### Density of states near the Fermi level and mean nearest-neighbour distance of crystals of space group P4/mmm

For 18 crystals of space group P4/mmm I computed the density of states near the Fermi level and mean nearest-neighbour distance with PBE in ABINIT 10.8.3, and the results are collected in the table below.

\begin{tabular}{lrr}
\hline
crystal & DOS within 0.2 eV of the Fermi level (states/eV per atom) & mean nearest-neighbour distance (Å) \\
\hline
GaTlBi2 & 0.48 & 3.42 \\
Cd3SnTe4 & 0.29 & 3.05 \\
LiMg & 0.41 & 2.98 \\
GaSb & 0.41 & 2.88 \\
LiAs & 0.26 & 2.84 \\
RuW & 0.99 & 2.76 \\
TaRu & 1.01 & 2.76 \\
Ta2NbRu3 & 0.74 & 2.71 \\
TaCo2Ir & 0.81 & 2.64 \\
TaCo2Ru & 1.08 & 2.64 \\
TaCo2Rh & 0.86 & 2.63 \\
TiAlRu2 & 0.64 & 2.63 \\
AlRu2W & 0.58 & 2.63 \\
WMoSi4 & 0.09 & 2.61 \\
NiRu & 1.38 & 2.59 \\
ZnNi & 0.31 & 2.53 \\
HfTa3C4 & 0.31 & 2.24 \\
Ta3NbC4 & 0.32 & 2.23 \\
\hline
\end{tabular}

- The mean nearest-neighbour distance does not follow the density of states near the Fermi level in any clear way in this set.
- Averaged over the 7 entries that contain ruthenium, the density of states near the Fermi level is 0.92 states/eV per atom, while the remaining crystals average 0.41 states/eV per atom.
- NiRu has the highest density of states near the Fermi level in the table at 1.38 states/eV per atom, while WMoSi4 has the lowest at 0.09 states/eV per atom.